Here we list densities of states near the Fermi level for 21 crystals of space group R-3m. The calculations used r2SCAN and were run in GPAW 26.7.0. The structures used here come from an earlier relaxation with PBEsol. Unlike the other values, the mean atomic mass does not come from the calculations. It is fixed by the formula.

| crystal | mean atomic mass (u) | DOS within 0.2 eV of the Fermi level (states/eV per atom) |
|---|---|---|
| ZnPbTe2 | 132 | 0.130 |
| Al2PN | 25 | 0.182 |
| InAgSe2 | 95 | 0.207 |
| AgAu | 152 | 0.255 |
| CoNiGe4 | 68 | 0.272 |
| CuSbTe2 | 110 | 0.317 |
| AlNi | 43 | 0.372 |
| InCu | 89 | 0.378 |
| Ga2SbBr | 85 | 0.426 |
| Ag2PSe | 81 | 0.465 |
| Sn | 119 | 0.481 |
| ReW4 | 184 | 0.598 |
| Fe6Si | 52 | 0.619 |
| Al2Fe4Co | 48 | 0.635 |
| Co3Sn2Te2 | 96 | 0.680 |
| IrRu | 147 | 0.861 |
| Ni5Cu3 | 61 | 0.889 |
| InCuI4 | 114 | 0.950 |
| RhRu | 102 | 0.963 |
| CuIr | 128 | 1.105 |
| VMn4Cr2W | 70 | 1.136 |

Among these crystals, the density of states near the Fermi level of VMn4Cr2W is highest, at 1.136 states/eV per atom. The density of states near the Fermi level of ZnPbTe2 is lowest, at 0.130 states/eV per atom. Knowing the mean atomic mass of a crystal here does not help predict its density of states near the Fermi level. The 3 crystals that contain silver have a mean density of states near the Fermi level of 0.309 states/eV per atom. The others have a mean of 0.611 states/eV per atom. Compare InAgSe2 (mean atomic mass 95 u, density of states near the Fermi level 0.207 states/eV per atom) with Co3Sn2Te2 (mean atomic mass 96 u, density of states near the Fermi level 0.680 states/eV per atom). The mean atomic mass is close, the density of states near the Fermi level is clearly different.